### Density of states near the Fermi level, work function and maximum atomic spin moment of films that contain cobalt

Below are calculated density of states near the Fermi level, work function and maximum atomic spin moment for 18 films that contain cobalt. Method: PBE, program: SIESTA 5.4.2. Before these calculations, the structures had been relaxed with PBEsol.

```
crystal         crystal structure    film  DOS within 0.2 eV of the Fermi level (states/eV per atom)  work function (eV)  max. spin moment of an atom (μB)
CoRh(10-11)                  R-3m   9.0 Å                                                        1.5                 4.5                              1.83
CoRu3(100)                   Imm2   8.0 Å                                                        1.4                 4.2                              1.76
CoPt(11-20)               WC type   9.4 Å                                                        1.2                 4.5                              2.04
CoPd(11-20)               WC type   7.9 Å                                                        1.2                 4.3                              2.06
Co3W(0001)               P6_3/mmc   4.0 Å                                                        1.1                 4.7                              0.77
CoCu(11-20)               WC type   6.1 Å                                                        1.1                 4.2                              1.90
CoNiCu(110)                  I4mm   7.0 Å                                                        1.1                 4.5                              1.88
Co3Pd2(110)                I4/mmm   7.4 Å                                                        1.0                 4.6                              2.10
MnFeCo2(010)                 Imm2   6.0 Å                                                        1.0                 4.5                              3.43
FeCo2Ge(110)              Heusler   4.0 Å                                                        0.9                 4.4                              2.97
MnCo2Si(110)              Heusler   5.9 Å                                                        0.8                 4.5                              3.51
AlFeCo2(110)              Heusler   6.0 Å                                                        0.8                 4.6                              2.83
Mn2CoO3(001)                 Immm   8.9 Å                                                        0.8                 3.4                              4.47
AlCo(10-10)                  R-3m   4.6 Å                                                        0.7                 4.0                              1.44
CoAg(110)                  P4/nmm   5.8 Å                                                        0.7                 4.3                              1.86
Co2Pd4Si3(010)               Amm2  20.6 Å                                                        0.6                 4.6                              0.87
FeCo(110)               CsCl type  15.8 Å                                                        0.6                 4.6                              2.92
CoRuSi2(100)                 P2_1  13.7 Å                                                        0.5                 4.3                              0.53
```

I don't see any clear relation between work function and maximum atomic spin moment in this table. The maximum atomic spin moment runs from 0.53 μB for CoRuSi2(100) up to 4.47 μB for Mn2CoO3(001).